Listed below are the volume per atom and density of 15 crystals of space group Imm2, as calculated in CP2K with rev-vdW-DF2. The mean atomic mass listed in the table is not a result of the calculations but follows directly from the chemical formula.

```
crystal    volume per atom (Å³)  mean atomic mass (u)  density (g/cm³)
Al2GaAs2P                 22.64                    51              3.7
TiTaVC3                   10.03                    53              8.7
Nb3SnS8                   20.36                    54              4.4
Mo3SnS8                   19.22                    55              4.8
Ga2InP3                   22.54                    58              4.3
Al3SbAs2                  25.60                    59              3.8
ZrHfNbN3                  11.40                    67              9.8
Zn3TeSeS                  24.08                    72              5.0
Ga3SbAs2                  25.85                    80              5.1
Ge5Sn                     26.13                    80              5.1
W3MoSe2S6                 18.87                    83              7.3
GaIn2As3                  27.65                    87              5.2
Cd3TeSeS                  30.23                    96              5.3
In3SbAs2                  31.86                   103              5.4
Ti3WTe8                   27.81                   112              6.7
```

The volume per atom ranges from 10.03 Å³ for TiTaVC3 to 31.86 Å³ for In3SbAs2. The volume per atom and the mean atomic mass tend to increase together: crystals with a larger volume per atom mostly show a higher mean atomic mass. The tendency does not hold for Al2GaAs2P and ZrHfNbN3. The volume per atom is 22.64 Å³ for Al2GaAs2P and 11.40 Å³ for ZrHfNbN3, but the mean atomic mass of Al2GaAs2P, 51 u, is lower than the 67 u of ZrHfNbN3. A similar volume per atom, 19.22 Å³ for Mo3SnS8 and 18.87 Å³ for W3MoSe2S6, does not imply a similar mean atomic mass: the values are 55 u and 83 u. Among the 3 crystals that contain antimony, the volume per atom averages 27.77 Å³, whereas the remaining crystals average 21.75 Å³. Replacing one element by the next member of its group, as in Al3SbAs2 25.60 Å³, Ga3SbAs2 25.85 Å³, In3SbAs2 31.86 Å³, raises the volume per atom at each step.